Crystals that contain copper: mean nearest-neighbour distance, density of states near the Fermi level and density

The 8 crystals that contain copper in this table are compared by mean nearest-neighbour distance, density of states near the Fermi level and density. The calculations used MS-PBEl and were run in VASP.

| crystal | structure | mean nearest-neighbour distance (Å) | DOS within 0.2 eV of the Fermi level (states/eV per atom) | density (g/cm³) |
|---|---|---|---|---|
| Ni6Cu2C | Fm-3m | 2.009 | 0.990 | 8.820 |
| LaCuO3 | cubic perovskite | 2.091 | 0.222 | 7.216 |
| Nb2CuSi2 | Immm | 2.454 | 0.435 | 7.000 |
| CuPt4Ir | I422 | 2.541 | 1.127 | 19.241 |
| Al4CuIr | I422 | 2.551 | 0.361 | 6.660 |
| AlCu4 | I4/m | 2.559 | 0.288 | 7.829 |
| AlCu | P4/mmm | 2.577 | 0.279 | 5.733 |
| TaAl6Cu | P4/mmm | 2.761 | 0.531 | 5.451 |

In most of the table, where the density is higher, the mean nearest-neighbour distance is smaller. The tendency does not hold for CuPt4Ir and LaCuO3. The density of CuPt4Ir, 19.241 g/cm³, is higher than that of LaCuO3, 7.216 g/cm³, but its mean nearest-neighbour distance, 2.541 Å, is larger than the 2.091 Å of LaCuO3. Averaged over the 4 crystals that contain aluminium, the density is 6.418 g/cm³, compared with 10.569 g/cm³ for the rest.